### Crystals of three elements: calculated elastic constant C33, elastic constant C13, Young's modulus and elastic constant C12

Calculations with MACE at the MACE-MPA-0 level yielded the elastic constant C33, elastic constant C13, Young's modulus and elastic constant C12 reported below for 14 crystals of three elements.

| crystal | structure | C33 (GPa) | C13 (GPa) | Young's modulus (GPa) | C12 (GPa) |
|---|---|---|---|---|---|
| MoTeO6 | P4/mmm | 471.05 | 28 | 264 | 7.7 |
| La2MnAl8 | P4/mmm | 142.44 | 40 | 133 | 30.0 |
| Sc10Si3Ge3 | P-62m | 131.70 | 32 | 152 | 41.8 |
| Al5As4P | I-4m2 | 114.47 | 72 | 97 | 45.4 |
| Ge3Sn3As8 | R-3m | 74.06 | 42 | 30 | 46.9 |
| Y3Zn2Au | P4/mmm | 95.00 | 47 | 84 | 49.6 |
| ScNbSn4 | I422 | 82.37 | 38 | 72 | 56.6 |
| AuPd2Sn | P-6m2 | 179.14 | 105 | 46 | 74.5 |
| Co3NiCu4 | P4/mmm | 197.00 | 127 | 177 | 78.0 |
| HfNiGe | P4/nmm | 223.84 | 125 | 179 | 88.5 |
| Pd2SiGe | Pmm2 | 259.46 | 93 | 112 | 112.5 |
| CeB5C | P4mm | 475.82 | 85 | 267 | 113.0 |
| VPd4Ge | P-6m2 | 236.56 | 96 | 80 | 163.4 |
| Zr5NbN6 | P-3m1 | 385.47 | 198 | 304 | 169.8 |

A higher Young's modulus is mostly found in crystals whose elastic constant C33 is also higher. For VPd4Ge and Sc10Si3Ge3 the tendency does not hold. With 236.56 GPa, the elastic constant C33 of VPd4Ge is higher than the 131.70 GPa of Sc10Si3Ge3, yet its Young's modulus, 80 GPa, is lower than 152 GPa.

The highest Young's modulus in the table is found for Zr5NbN6, at 304 GPa, and the lowest for Ge3Sn3As8, at 30 GPa. For the 3 crystals that contain tin, the mean Young's modulus amounts to 49 GPa, whereas the other crystals have a mean of 168 GPa.